Below are 7 crystals of space group P3m1. The band gaps shown for them are PBE results from CP2K. The geometries were fixed in advance. They had been relaxed with PBEsol. The mean atomic mass needs no calculation of this kind. You can read it off the formula.

```
crystal    mean atomic mass (u)  band gap (eV)
ZnHgSeO                    90.2           0.00
SrZnCdAs2                  83.1           0.19
AlIn3C2O2                  53.4           0.00
Y3Al2InN6                  43.3           1.32
AlInCO                     42.5           0.00
Al3InN4                    31.5           1.52
LiAlS2                     24.5           1.45
```

- Put the band gap next to the mean atomic mass. Where the band gap is larger, the mean atomic mass is mostly lower.
- Not every pair follows this. For SrZnCdAs2, the band gap is 0.19 eV, above the 0.00 eV of AlInCO. But the mean atomic mass of SrZnCdAs2 is 83.1 u, which is higher than the 42.5 u of AlInCO.
- Group the crystals. The 3 that contain oxygen have a mean band gap of 0.00 eV. The remaining ones have a mean of 1.12 eV.